**A comparison of ionisation energy and mean nearest-neighbour distance among films that contain antimony**

Using PBEsol calculations run in VASP, the ionisation energy and mean nearest-neighbour distance were determined for 8 films that contain antimony. The results are shown below.

```
crystal            crystal structure   film  ionisation energy (eV)  mean nearest-neighbour distance (Å)
Al4Sb2AsP(010)                    Cm  4.1 Å                    5.48                                 2.42
Al4GaSb2P3(11-20)                R3m  8.1 Å                    5.13                                 2.43
Al3Sb2As(11-20)                 P3m1  6.4 Å                    5.07                                 2.56
Ga3Sb2As(100)                  I-4m2  4.2 Å                    4.82                                 2.51
Ga2InSb3(100)                   Imm2  8.8 Å                    4.55                                 2.67
NaSb(001)                     P2_1/c  5.5 Å                    3.67                                 3.01
BaTiNi2Sb2(11-20)                R3m  6.4 Å                    3.63                                 2.51
Y2CoAgSb2(11-20)                 R3m  9.1 Å                    3.61                                 2.65
```

On the whole, the mean nearest-neighbour distance runs against the ionisation energy, with crystals of higher ionisation energy mostly showing a smaller mean nearest-neighbour distance. A counterexample is provided by Ga2InSb3(100), whose ionisation energy of 4.55 eV is higher than the 3.63 eV of BaTiNi2Sb2(11-20), while its mean nearest-neighbour distance of 2.67 Å is larger than that of BaTiNi2Sb2(11-20), which is 2.51 Å. The ionisation energy ranges from 3.61 eV for Y2CoAgSb2(11-20) to 5.48 eV for Al4Sb2AsP(010). Averaged over the 3 crystals that contain aluminium, the ionisation energy is 5.23 eV, compared with 4.06 eV for the others.